Results for crystals of three elements: density of states near the Fermi level and Fermi velocity

Using GPAW 26.7.0 with WC, we computed density of states near the Fermi level and Fermi velocity for 13 crystals of three elements. The values follow. These calculations use structures relaxed with r2SCAN. The mean atomic mass is taken from the formula rather than computed.

| crystal | structure | DOS within 0.2 eV of the Fermi level (states/eV per atom) | mean atomic mass (u) | mean Fermi velocity (×10⁵ m/s) |
|---|---|---|---|---|
| TiTaC | P3m1 | 0.987 | 80.28 | 2.7 |
| MnRhSb | half-Heusler | 0.669 | 93.20 | 4.3 |
| MgSiN2 | P-6m2 | 0.603 | 20.10 | 2.0 |
| HfTiC | R3m | 0.603 | 79.46 | 3.2 |
| HfNbN2 | Pmm2 | 0.551 | 74.85 | 3.3 |
| TiNbCu2 | P4mm | 0.543 | 66.97 | 3.5 |
| WMoN2 | Pmm2 | 0.523 | 76.95 | 5.4 |
| NiTeSe | P3m1 | 0.488 | 88.42 | 5.3 |
| TiWGe2 | Pmm2 | 0.421 | 94.24 | 5.7 |
| In2SbN | P-4m2 | 0.417 | 91.35 | 4.8 |
| HgPbTe2 | R-3m | 0.355 | 165.75 | 6.4 |
| InAuO2 | R-3m | 0.178 | 85.95 | 1.9 |
| NaNiO2 | C2/m | 0.160 | 28.42 | 1.4 |

The highest Fermi velocity belongs to HgPbTe2 (6.4 ×10⁵ m/s), the lowest to NaNiO2 (1.4 ×10⁵ m/s). Broadly, a crystal with a higher mean atomic mass also has a higher Fermi velocity. This does not hold for InAuO2 and TiNbCu2. Although InAuO2 has the higher mean atomic mass (85.95 u against 66.97 u), its Fermi velocity of 1.9 ×10⁵ m/s is lower than the 3.5 ×10⁵ m/s of TiNbCu2.